Calculated Young's modulus and mean nearest-neighbour distance for crystals that contain boron

Values of Young's modulus and mean nearest-neighbour distance for 7 crystals that contain boron follow. They were calculated with rev-vdW-DF2 in CP2K. The formula alone gives the mean atomic mass. It is not a calculated result.

| crystal | structure | Young's modulus (GPa) | mean atomic mass (u) | mean nearest-neighbour distance (Å) |
|---|---|---|---|---|
| B2Te5 | I4/m | 59.1 | 94.2 | 2.426 |
| In2BP3 | I-4m2 | 96.1 | 55.6 | 2.331 |
| BSb | zinc blende | 195.8 | 66.3 | 2.289 |
| BAs | zinc blende | 282.5 | 42.9 | 2.083 |
| B3AsP2 | Imm2 | 336.0 | 28.2 | 1.979 |
| NbB2 | P6/mmm | 486.4 | 38.2 | 2.009 |
| TaB2 | P6/mmm | 487.5 | 67.5 | 1.998 |

Where the Young's modulus is higher, the mean nearest-neighbour distance is mostly smaller. NbB2 is an exception: its Young's modulus is higher than that of B3AsP2 (486.4 GPa against 336.0 GPa), yet its mean nearest-neighbour distance is larger (2.009 Å against 1.979 Å). The Young's modulus is highest for TaB2 (487.5 GPa) and lowest for B2Te5 (59.1 GPa).